# Films that contain gallium, calculated minimum direct gap and electron affinity

For 11 films that contain gallium, the table lists minimum direct gap and electron affinity as calculated at the optB86b-vdW level in VASP. The crystal structures were relaxed beforehand with PBEsol.

```
crystal	crystal structure	film	minimum direct gap (eV)	electron affinity (eV)
Ga2AsN(11-20)	P3m1	7.1 Å	0.61	4.50
GaN(10-10)	wurtzite	11.0 Å	1.58	4.29
GaAgBrN(11-20)	R3m	10.0 Å	0.71	5.65
Ga2Se3(010)	Cc	17.5 Å	1.24	4.23
Ga2O3(100)	C2/m	11.9 Å	2.29	4.93
AlGa2N3(11-20)	P3m1	9.5 Å	1.90	4.04
LiGaTe2(11-20)	R3m	8.7 Å	1.03	4.35
VGaC2(11-20)	R3m	9.8 Å	0.69	4.09
GaInSb2(11-20)	R3m	8.9 Å	0.82	4.10
GaInAsN(11-20)	P3m1	5.6 Å	0.76	4.81
Ga3InN4(010)	Cm	8.2 Å	1.12	4.66
```

Sorting by electron affinity does not bring the minimum direct gap into any clear order. AlGa2N3(11-20) and GaInSb2(11-20) have nearly the same electron affinity (4.04 eV and 4.10 eV) but clearly different minimum direct gap (1.90 eV and 0.82 eV). GaAgBrN(11-20) has the largest electron affinity in the table, at 5.65 eV, and AlGa2N3(11-20) the smallest, at 4.04 eV.